Table 1 gives calculated values of volume per atom and formation energy for 8 crystals of four elements. The calculations used PBEsol and were run in VASP.

```
crystal             volume per atom (Å³)  formation energy (eV/atom)
SrCaLi2H6 (P4/mmm)                 9.877                      -0.549
Na3LiV4O12 (C2)                   13.334                      -2.364
MnNi5PdPt (Pmmm)                  11.852                      -0.039
Ba2HfNbO6 (Fm-3m)                 13.864                      -3.240
VCuTeO (P4/nmm)                   15.168                      -0.810
HfIn2CdO6 (P-6m2)                 13.766                      -1.866
Sc2InBiN4 (P4/mmm)                12.972                      -0.667
Co6Pt2SiGe3 (P3m1)                12.145                      -0.254
```

At -0.039 eV/atom, the formation energy of MnNi5PdPt is the highest in the set. At -3.240 eV/atom, that of Ba2HfNbO6 is the lowest. The data show a tendency for the volume per atom and the formation energy to move in opposite directions. A crystal with a larger volume per atom mostly has a lower formation energy. VCuTeO runs against this tendency when compared with Na3LiV4O12. Its volume per atom is larger, with 15.168 Å³ as opposed to 13.334 Å³. Its formation energy, however, is higher, with -0.810 eV/atom as opposed to -2.364 eV/atom. The 4 crystals that contain oxygen have a mean formation energy of -2.070 eV/atom. The remaining crystals average -0.377 eV/atom.